Listed here are 10 crystals of space group P-6m2 with their Fermi velocity and formation energy, calculated at the AM05 level using Quantum ESPRESSO.

| crystal | mean Fermi velocity (×10⁵ m/s) | formation energy (eV/atom) |
|---|---|---|
| Al2NiAg | 7.09 | −0.2681 |
| NbVN2 | 2.43 | −1.2163 |
| TiNbN2 | 2.53 | −1.3901 |
| NbRuN2 | 2.58 | −0.1198 |
| ZrVC2 | 4.15 | −0.2926 |
| Al2CuAg | 8.83 | −0.0940 |
| Au2PdSn | 6.86 | 0.0174 |
| NbVC2 | 4.50 | −0.3199 |
| AgAu2Sn | 7.72 | 0.0157 |
| TiAl2Ag | 3.81 | −0.2399 |

A higher Fermi velocity usually goes together with a higher formation energy in this table. Compared with NbRuN2, NbVC2 has a higher Fermi velocity, 4.50 ×10⁵ m/s against 2.58 ×10⁵ m/s. Its formation energy, however, is lower: −0.3199 eV/atom for NbVC2 and −0.1198 eV/atom for NbRuN2. Another case I found runs against the trend as well. For Al2CuAg the Fermi velocity is 8.83 ×10⁵ m/s and for Au2PdSn it is 6.86 ×10⁵ m/s, so Al2CuAg has the higher Fermi velocity. Even so, the formation energy of Al2CuAg, −0.0940 eV/atom, is lower than that of Au2PdSn, 0.0174 eV/atom.